Calculations with PET-OMat-S+D3(BJ) in UPET were carried out for 10 films with (010) faces. The table gives the resulting mean nearest-neighbour distance and surface energy.

```
crystal           crystal structure    film  mean nearest-neighbour distance (Å)  surface energy (J/m²)
GaInN2(010)                  Pmc2_1   5.9 Å                               1.9669                   1.62
Sc3Al2N5(010)                  Immm   6.6 Å                               2.1052                   1.57
AlGaInP3(010)                    Cm   6.0 Å                               2.3744                   1.02
Mg2Zn4Te3S3(010)                 Cm  18.5 Å                               2.4154                   0.29
Al3InAs4(010)                    Cm   4.1 Å                               2.4429                   0.73
CaZrS3(010)                    Pnma   7.4 Å                               2.5164                   0.89
HfPdSi(010)                    Pnma   5.8 Å                               2.5326                   2.72
Ba3Zn2As4(010)                 C2/m   6.8 Å                               2.6969                   0.78
TaNbSb2(010)                   Imm2   7.5 Å                               2.7710                   2.18
CdHg2Te3(010)                  Imm2   6.9 Å                               2.8036                   0.29
```

In this table, the mean nearest-neighbour distance shows no clear dependence on the surface energy.